**Crystals of space group I-4m2: maximum zone-centre phonon frequency without LO shift, elastic constant C44, elastic constant C33 and minimum direct gap**

Below you'll find the maximum zone-centre phonon frequency without LO shift, elastic constant C44, elastic constant C33 and minimum direct gap of 12 crystals of space group I-4m2. Everything was calculated in the unnamed code at the PBEsol level.

| crystal | max. phonon at Γ, no LO shift (cm⁻¹) | C44 (GPa) | C33 (GPa) | minimum direct gap (eV) |
|---|---|---|---|---|
| AlGa4Sb5 | 328.74 | 39 | 80.97 | 0.2 |
| SiGe9 | 387.80 | 62 | 119.94 | 0.2 |
| MgZn2Hg2Te5 | 277.37 | 22 | 57.50 | 0.3 |
| AlIn4As3P2 | 351.34 | 41 | 89.55 | 0.4 |
| Cd5TeSe2S2 | 263.41 | 22 | 62.10 | 0.4 |
| Ga2InN3 | 643.27 | 114 | 236.06 | 0.7 |
| Al2CuAsSe2 | 396.11 | 41 | 99.46 | 0.7 |
| Al2CuAsS2 | 446.68 | 46 | 112.10 | 0.9 |
| Al2In3P5 | 421.99 | 48 | 104.31 | 1.2 |
| Mg2Zn2CdTe5 | 292.79 | 20 | 57.06 | 1.3 |
| Be4CdTe5 | 515.76 | 38 | 91.54 | 1.6 |
| MgZn4S5 | 404.79 | 39 | 100.29 | 2.2 |

Roughly speaking, crystals with a higher elastic constant C44 tend to have a higher elastic constant C33 too. AlIn4As3P2 and MgZn4S5 don't follow the trend. The elastic constant C44 of AlIn4As3P2 is 41 GPa, that of MgZn4S5 39 GPa, yet AlIn4As3P2 has the lower elastic constant C33: 89.55 GPa against 100.29 GPa. The highest elastic constant C33 in the table belongs to Ga2InN3, at 236.06 GPa, and the lowest to Mg2Zn2CdTe5, at 57.06 GPa. The 3 crystals that contain indium have a mean elastic constant C33 of 143.31 GPa, the rest 86.77 GPa.